# Calculated density and mean nearest-neighbour distance of crystals that contain scandium

Here are the density and mean nearest-neighbour distance I calculated for 16 crystals that contain scandium, using PET-OMAD-S as implemented in UPET 0.3.1. I included the mean atomic mass, though it comes from the formula alone and not from the calculations.

```
crystal             mean atomic mass (u)  density (g/cm³)  mean nearest-neighbour distance (Å)
ScGaN2 (Pna2_1)                    35.67            4.687                                1.978
Sc2O3 (Ia-3)                       27.58            3.903                                2.080
Sc3GaN4 (P-6m2)                    32.58            4.282                                2.096
YSc2Al2InN6 (C2)                   35.97            5.404                                2.120
Sc3In2BN6 (P3m1)                   38.28            5.958                                2.175
Y2Sc3In3N8 (Cmm2)                  48.07            6.383                                2.257
Sc2SN (P4/mmm)                     33.99            4.017                                2.412
Sc4Mn7Al (P-3m1)                   49.28            5.935                                2.526
Sc2ZrAs2Se2 (Pmmm)                 69.85            5.306                                2.667
ScHfGa2Mo2 (Amm2)                  92.47            8.989                                2.703
ScZn3 (P6_3/mmc)                   60.27            6.379                                2.711
Sc3Ni2Pt (P-3m1)                   74.56            7.747                                2.711
ScAuGe (P4/nmm)                   104.85            8.236                                2.751
Sc2GaPt (Heusler)                  88.68            8.311                                2.845
ScTe (rock salt)                   86.28            5.893                                2.897
Y3ScAg4 (Im-3m)                    92.89            6.986                                3.061
```

The mean atomic mass follows the mean nearest-neighbour distance fairly well, in the sense that crystals whose mean nearest-neighbour distance is larger mostly have a higher mean atomic mass too. Not every pair fits, though. Sc3GaN4 has a mean nearest-neighbour distance of 2.096 Å and ScGaN2 one of 1.978 Å, so Sc3GaN4 is the one with the larger mean nearest-neighbour distance, and still its mean atomic mass of 32.58 u is lower than the 35.67 u of ScGaN2. For ScZn3 and ScAuGe the mean nearest-neighbour distance is nearly the same, 2.711 Å against 2.751 Å, whereas the mean atomic mass differs markedly, 60.27 u against 104.85 u. Y3ScAg4 comes out with the largest mean nearest-neighbour distance in the table (3.061 Å), and ScGaN2 with the smallest mean nearest-neighbour distance (1.978 Å).